For this table I ran VASP with rSCAN on 15 crystals that contain aluminium and took their minimum direct gap and volume per atom from the output. I added the mean atomic mass for comparison, but it comes straight from the formula rather than from the calculations.

| crystal | mean atomic mass (u) | minimum direct gap (eV) | volume per atom (Å³) |
|---|---|---|---|
| SrAl2Se4 (Cccm) | 65.4 | 3.706 | 27.05 |
| AlPO4 (P3_221) | 20.3 | 6.610 | 12.88 |
| AlAs (wurtzite) | 51.0 | 2.254 | 22.86 |
| GaAlSb2 (P-4m2) | 85.1 | 0.841 | 29.22 |
| KAlSnO4 (P31c) | 35.5 | 3.336 | 17.25 |
| MgAl2C2 (P-3m1) | 20.5 | 3.393 | 11.29 |
| AlGa2N3 (Imm2) | 34.7 | 2.976 | 11.04 |
| AlGaIn3As3P2 (Cm) | 72.8 | 0.857 | 24.93 |
| GaAlP2 (P3m1) | 39.7 | 2.102 | 20.35 |
| GaAlN2 (Pmc2_1) | 31.2 | 3.593 | 10.87 |
| AlIn2P3 (I-4m2) | 58.3 | 1.770 | 23.76 |
| Al2AsP (R3m) | 40.0 | 2.607 | 21.60 |
| Ca2TaAlO6 (P4/mmm) | 38.4 | 2.662 | 11.53 |
| AlHO2 (Pnma) | 15.0 | 6.726 | 7.27 |
| Al4CdO7 (C2/c) | 27.7 | 3.777 | 12.14 |

I get the largest volume per atom for GaAlSb2 (29.22 Å³) and the smallest volume per atom for AlHO2 (7.27 Å³). Where the mean atomic mass is higher, the volume per atom is mostly larger as well. One case that goes against this is AlGa2N3 and AlPO4: AlGa2N3 has the higher mean atomic mass of the two (34.7 u against 20.3 u), yet its volume per atom of 11.04 Å³ is smaller than the 12.88 Å³ of AlPO4. Calculations of this kind do not tell us whether all of these crystals can actually be made, and some of them exist only on paper.